# Formation energy, effective electron mass and mean nearest-neighbour distance of crystals that contain sulfur: Calculated Values

Calculated with PBE+D3(BJ) in the unnamed plane-wave code, the formation energy, effective electron mass and mean nearest-neighbour distance of 13 crystals that contain sulfur are collected in the table below. Of the quantities shown, the mean atomic mass is the one set by the formula alone.

| crystal | structure | formation energy (eV/atom) | electron mass (mₑ) | mean atomic mass (u) | mean nearest-neighbour distance (Å) |
|---|---|---|---|---|---|
| GaS | P6_3mc | -0.736 | 0.49 | 51 | 2.341 |
| BiSbSe2S | R3m | -0.343 | 0.26 | 104 | 2.811 |
| HfSn3Se2S6 | C2/m | -0.721 | 0.48 | 74 | 2.589 |
| Bi2SBr2O | P-4m2 | -0.826 | 0.24 | 104 | 2.810 |
| SiGeS4 | Pccm | -0.556 | 0.79 | 38 | 2.194 |
| GaInS2 | P6_3mc | -0.634 | 0.16 | 62 | 2.442 |
| Ga9In3TeSe2S9 | P31m | -0.605 | 0.17 | 64 | 2.435 |
| Al4Te2SeS | P3m1 | -0.482 | 0.60 | 59 | 2.517 |
| In8Se7S | Cm | -0.491 | 0.07 | 94 | 2.637 |
| Sn2SeS3 | P-3m1 | -0.497 | 0.42 | 69 | 2.612 |
| Ga6TeSe3S2 | Cm | -0.558 | 0.14 | 71 | 2.439 |
| Al5GaTl6Se9S3 | P31m | -0.373 | 0.10 | 93 | 2.553 |
| Ga2In2Se3S | P3m1 | -0.516 | 0.10 | 80 | 2.541 |

- Where the mean atomic mass is higher, the mean nearest-neighbour distance is usually larger too.
- The tendency fails for Ga2In2Se3S and Sn2SeS3. Although Ga2In2Se3S has the higher mean atomic mass, 80 u against 69 u, its mean nearest-neighbour distance of 2.541 Å is smaller than the 2.612 Å of Sn2SeS3.
- The comparison of Ga9In3TeSe2S9 with Al4Te2SeS gives one more exception. Although Ga9In3TeSe2S9 has the higher mean atomic mass (64 u against 59 u), its mean nearest-neighbour distance is smaller than that of Al4Te2SeS (2.435 Å against 2.517 Å).
- The mean nearest-neighbour distance ranges from 2.194 Å for SiGeS4 to 2.811 Å for BiSbSe2S.